## Minimum direct gap and formation energy of crystals of three elements

This section reports calculated minimum direct gap and formation energy for 13 crystals of three elements. All values come from LAK calculations carried out in VASP.

| crystal | structure | minimum direct gap (eV) | formation energy (eV/atom) |
|---|---|---|---|
| Li2IBr | P4/mmm | 5.4 | −1.627 |
| NaAgS | I4/mmm | 2.9 | −0.817 |
| AlIn2As3 | I-4m2 | 0.9 | −0.480 |
| Si2GeSn | P-4m2 | 0.8 | 0.154 |
| InAlN2 | P4/mmm | 3.0 | −0.329 |
| NaIO4 | I4_1/a | 2.8 | −0.876 |
| Sc2Sn2O7 | C2/m | 3.7 | −2.705 |
| RbSe3Br | R3m | 1.5 | −0.497 |
| YAl2N3 | P3m1 | 3.2 | −1.340 |
| Zn2SeO | P-4m2 | 1.1 | −1.208 |
| AlIn4Sb5 | R3m | 0.2 | −0.304 |
| Sr3Si2As4 | C2/c | 1.5 | −0.911 |
| Na2IBr | P4/mmm | 4.7 | −1.743 |

On balance, a larger minimum direct gap goes with a lower formation energy in this set. An exception is InAlN2 compared with Zn2SeO: although the minimum direct gap of InAlN2 is larger (3.0 eV against 1.1 eV), its formation energy is higher (−0.329 eV/atom against −1.208 eV/atom). Of the crystals listed, Si2GeSn has the highest formation energy, at 0.154 eV/atom, and Sc2Sn2O7 the lowest formation energy, at −2.705 eV/atom.